For 10 crystals of four elements, the table shows minimum direct gap and effective electron mass. These are results of PBE calculations run in Quantum ESPRESSO. Relaxation of the structures was done first, with LDA. The column of mean atomic mass needs no calculation, only the formula.

| crystal | minimum direct gap (eV) | electron mass (mₑ) | mean atomic mass (u) |
|---|---|---|---|
| ZrHfNi2Sn2 (R3m) | 0.93 | 0.503 | 104.1 |
| ZrHfPb2O6 (Pmm2) | 2.61 | 0.321 | 78.0 |
| InCdS2Cl (P2/m) | 0.94 | 0.201 | 65.4 |
| GaIn2BiO6 (R3) | 2.50 | 0.584 | 60.4 |
| LuGaIn2O6 (R3) | 2.60 | 0.263 | 57.0 |
| ScTaGe2O6 (Fm-3m) | 1.80 | 0.281 | 46.7 |
| TaAlGe2O6 (Fm-3m) | 2.07 | 0.277 | 44.9 |
| AlGaIn2O6 (R3) | 2.59 | 0.246 | 42.2 |
| SrLi2GeS4 (I-42m) | 2.07 | 0.424 | 37.8 |
| Sc2AlInN4 (P2/m) | 1.52 | 0.498 | 36.0 |

At the top of the range in minimum direct gap stands ZrHfPb2O6, with 2.61 eV. At the bottom stands ZrHfNi2Sn2, with 0.93 eV. In this set, the minimum direct gap does not follow the effective electron mass in any clear way. The 6 crystals that contain oxygen have a mean minimum direct gap of 2.36 eV. The others average 1.36 eV.